### Change in volume per atom and distance to the site's neighbours of lead-doped crystals

VASP calculations with PBEsol give the change in volume per atom and distance to the site's neighbours listed here for 9 lead-doped crystals.

```
crystal	crystal structure	defect	change in volume (%)	mean distance to neighbours (Å)
Na2Zn2S3	P2_1/c	Pb-doped, cell of 28 atoms	0.630	2.941
Al2InSbAs2	Imm2	Pb-doped, cell of 30 atoms	2.960	2.794
Al3Ga2InAs6	Pm	Pb-doped, cell of 24 atoms	3.435	2.747
La2CuAgSi2	P-6m2	Pb-doped, cell of 24 atoms	1.913	2.617
BeCdGe2P4	I-4	Pb-doped, cell of 40 atoms	1.638	2.596
Cu8AgN3	Cmmm	Pb-doped, cell of 24 atoms	4.747	2.583
Lu2O3	P-3m1	Pb-doped, −1.5% biaxial strain in the (0001) plane, cell of 30 atoms	1.297	2.429
Sc3GaIn2N6	P3m1	Pb-doped, cell of 36 atoms	1.515	2.405
YCuO2	R-3m	Pb-doped, cell of 28 atoms	1.135	2.338
```

In this table the change in volume per atom and the distance to the site's neighbours show no clear relation. Pb-doped Cu8AgN3 has the largest change in volume per atom in the table, 4.747 %, and Pb-doped Na2Zn2S3 the smallest, 0.630 %.